Films with (10-10) faces: band gap, surface energy and mean nearest-neighbour distance

This table holds calculated band gap, surface energy and mean nearest-neighbour distance for 8 films with (10-10) faces. The method was WC, and the program was SIESTA 5.4.2.

```
crystal         crystal structure    film  band gap (eV)  surface energy (J/m²)  mean nearest-neighbour distance (Å)
ZnS(10-10)               wurtzite  13.1 Å          2.486                   0.55                               2.2987
CdS(10-10)                 P6_3mc   3.6 Å          2.110                   0.38                               2.4622
CdSe(10-10)              wurtzite  14.9 Å          1.155                   0.34                               2.6123
HgS(10-10)               wurtzite   7.2 Å          1.000                   0.28                               2.4854
NiTe(10-10)             NiAs type  13.8 Å          0.000                   0.80                               2.6101
ZrN(10-10)              NiAs type   5.5 Å          0.000                   2.41                               2.1957
CuAuSn2(10-10)              P-3m1   3.7 Å          0.000                   0.83                               2.6319
MnBi(10-10)             NiAs type   3.7 Å          0.000                   0.83                               2.7941
```

The 3 crystals that contain sulfur have a mean band gap of 1.865 eV. The rest average 0.231 eV. A larger band gap usually goes with a lower surface energy in this table. Not all pairs follow the trend. ZnS(10-10) has a larger band gap than HgS(10-10) (2.486 eV vs. 1.000 eV). Its surface energy is higher, though: 0.55 J/m² vs. 0.28 J/m².